# Crystals of space group Cm, with calculated volume per atom and density of states near the Fermi level

Listed below are 14 crystals of space group Cm. For each, the volume per atom and density of states near the Fermi level were calculated with PBE+D3(BJ), using VASP 6.6.1.

```
crystal       volume per atom (Å³)  DOS within 0.2 eV of the Fermi level (states/eV per atom)
AlInTe3                      29.01                                                       0.28
NbWO4                        11.95                                                       0.34
Nb2PdSe3S3                   19.83                                                       0.18
NbWSeS3                      18.40                                                       0.45
VSn2Se5S                     23.56                                                       0.31
ZrHfVTe6                     27.06                                                       0.58
NbWI2N2                      18.06                                                       0.32
VWS4                         16.67                                                       0.47
Ga2Sb2Te3Se3                 26.15                                                       0.18
NbWSe4                       20.23                                                       0.49
NbW2S6                       17.58                                                       0.33
Ta2NbTe4Se2                  23.67                                                       0.35
MgCuBr3Cl                    24.15                                                       0.43
Pt3TeSe5                     20.49                                                       0.28
```

The volume per atom ranges from 11.95 Å³ for NbWO4 to 29.01 Å³ for AlInTe3. The volume per atom varies without a clear pattern when the crystals are compared by density of states near the Fermi level. The mean volume per atom is 17.15 Å³ for the 6 crystals that contain tungsten. It is 24.24 Å³ for the remaining crystals.